Calculated elastic constant C11 and elastic constant C12 of crystals of space group P3m1

To get a feel for how such data can be read, we start from a table of 17 crystals of space group P3m1. Their elastic constant C11 and elastic constant C12 were calculated with PET-OMat-S in UPET. We should keep in mind that the mean atomic mass is fixed by the formula and is therefore not a calculated result.

| crystal | mean atomic mass (u) | C11 (GPa) | C12 (GPa) |
|---|---|---|---|
| ZrTiVN3 | 39 | 382.89 | 137.6 |
| TiVMoN3 | 39 | 445.22 | 182.3 |
| AlGa2P2N | 40 | 153.69 | 57.0 |
| Ga3InN4 | 48 | 265.04 | 89.3 |
| Zn3BeSeS3 | 48 | 112.05 | 47.1 |
| Si3Sn2C | 56 | 126.92 | 43.3 |
| AgGaS2 | 60 | 14.38 | 136.2 |
| Co4NiRh | 66 | 352.19 | 112.8 |
| Al6NiPt3 | 81 | 231.29 | 101.0 |
| In4SbP3 | 84 | 79.48 | 36.1 |
| HfSiSnC | 84 | 144.28 | 63.0 |
| Ni2AuPtSi2 | 94 | 230.38 | 125.9 |
| In6SbAs4P | 95 | 82.02 | 30.7 |
| Pt2RuMo3Si3 | 96 | 251.53 | 172.7 |
| Mg3Hg3Te5Se | 116 | 54.51 | 29.7 |
| FePdPt | 119 | 282.75 | 121.8 |
| CuPtIr | 150 | 408.36 | 169.5 |

Reading down the column, we find that the elastic constant C12 is highest for TiVMoN3, at 182.3 GPa, and lowest for Mg3Hg3Te5Se, at 29.7 GPa. There is a clear trend between the elastic constant C11 and the elastic constant C12. On the whole, the crystals with a higher elastic constant C11 also show a higher elastic constant C12.

An exception can be found in AlGa2P2N and AgGaS2. With 153.69 GPa, AlGa2P2N has a higher elastic constant C11 than AgGaS2 with 14.38 GPa, yet its elastic constant C12 (57.0 GPa) is lower than the elastic constant C12 of AgGaS2 (136.2 GPa). Among the crystals listed, 3 contain phosphorus. Their elastic constant C12 averages 41.3 GPa, compared with 109.4 GPa for the others. These results do not tell us whether all of the crystals can really be made. Some of them have so far appeared only in calculations.